Crystals that contain antimony: volume per atom and density

The table below lists the volume per atom and density of 14 crystals that contain antimony, calculated with PBE in the unnamed code. Only the mean atomic mass stands apart from the calculated values, because it is determined by the formula.

```
crystal    structure  volume per atom (Å³)  density (g/cm³)  mean atomic mass (u)
Ga3SbAs2        P3m1                 25.79             5.16                 80.13
Be2SbP3         Cmmm                 16.32             3.95                 38.78
Ge2Sb2Se      P4/mmm                 28.65             5.42                 93.55
InSb            Cmcm                 30.48             6.45                118.29
SbC2          I4/mmm                 17.95             4.50                 48.59
BiSb3     Cu3Au type                 28.63             8.33                143.56
SiSb2           Pnnm                 26.04             5.77                 90.54
B2SbP3        P4/mmm                 17.42             3.75                 39.38
In4Sb3As       P-4m2                 34.71             5.38                112.44
InSb            I4mm                 29.08             6.75                118.29
ScInSbP3      P4/mmm                 23.91             4.33                 62.41
Sb2S           Pn-3m                 34.86             4.38                 91.86
NiSb       CsCl type                 17.38             8.62                 90.23
ScSb2P3       P4/mmm                 22.48             4.70                 63.57
```

The volume per atom is largest for Sb2S, where it reaches 34.86 Å³, and smallest for Be2SbP3, where it comes to 16.32 Å³. We can see a general tendency here: where the volume per atom is larger, the mean atomic mass is mostly higher as well. Looking closely, Sb2S and BiSb3 do not fit the pattern. The volume per atom is 34.86 Å³ for Sb2S and 28.63 Å³ for BiSb3, while the mean atomic mass is 91.86 u for Sb2S and 143.56 u for BiSb3, so the mean atomic mass of Sb2S is lower. A similar volume per atom does not guarantee a similar mean atomic mass. For B2SbP3 and NiSb the volume per atom is 17.42 Å³ and 17.38 Å³, but the mean atomic mass is 39.38 u and 90.23 u.